This table holds calculated values of the maximum gap near the Fermi level and substitution energy for 12 point defects in crystals that contain silicon. The calculations were done in Quantum ESPRESSO at the PBEsol level.

\begin{tabular}{lrrrr}
\hline
crystal & crystal structure & defect & max. gap near the Fermi level (eV) & substitution energy (eV) \\
\hline
SiGe & I-4m2 & Ga-doped, cell of 30 atoms & 0.34 & 0.4 \\
Si3Ge2 & C2/m & As-doped, cell of 30 atoms & 0.32 & 0.5 \\
SiGe3 & Cm & As-doped, cell of 36 atoms & 0.25 & 0.6 \\
SiGeSn2O8 & Cmmm & Sb-doped, cell of 48 atoms & 0.99 & 1.8 \\
SiC & Cmc2\_1 & P-doped, +2\% biaxial strain in the (11-20) plane, cell of 32 atoms & 1.00 & 2.2 \\
LiSiNO & Pca2\_1 & Ag-doped, cell of 32 atoms & 3.48 & 3.9 \\
Zn2SiO4 & I-42d & Sn-doped, cell of 28 atoms & 2.08 & 4.7 \\
Si2GeN4 & Cc & Bi-doped, cell of 28 atoms & 1.44 & 4.8 \\
BeSiN2 & Pna2\_1 & S-doped, cell of 64 atoms & 3.48 & 5.2 \\
HfSi2SnO8 & I-4m2 & Ga-doped, cell of 36 atoms & 2.74 & 5.6 \\
Y2Si2O7 & C2/m & Ga-doped, cell of 33 atoms & 4.70 & 5.9 \\
SiO2 & P4\_2/mnm & P-doped, cell of 24 atoms & 1.33 & 9.8 \\
\hline
\end{tabular}

Among these crystals, Ga-doped Y2Si2O7 has the largest maximum gap near the Fermi level, at 4.70 eV, and As-doped SiGe3 the smallest maximum gap near the Fermi level, at 0.25 eV. There is a general tendency for the maximum gap near the Fermi level to be larger in crystals whose substitution energy is higher. Compare P-doped SiO2 with Ag-doped LiSiNO. Although the substitution energy of P-doped SiO2 (9.8 eV) is higher than that of Ag-doped LiSiNO (3.9 eV), the maximum gap near the Fermi level of P-doped SiO2 (1.33 eV) is smaller than that of Ag-doped LiSiNO (3.48 eV). The 5 crystals that contain germanium have a mean maximum gap near the Fermi level of 0.67 eV, while the others have a mean of 2.69 eV.

We treat the defects as neutral, and we take the pure elements as the reservoir for atoms that are added or removed.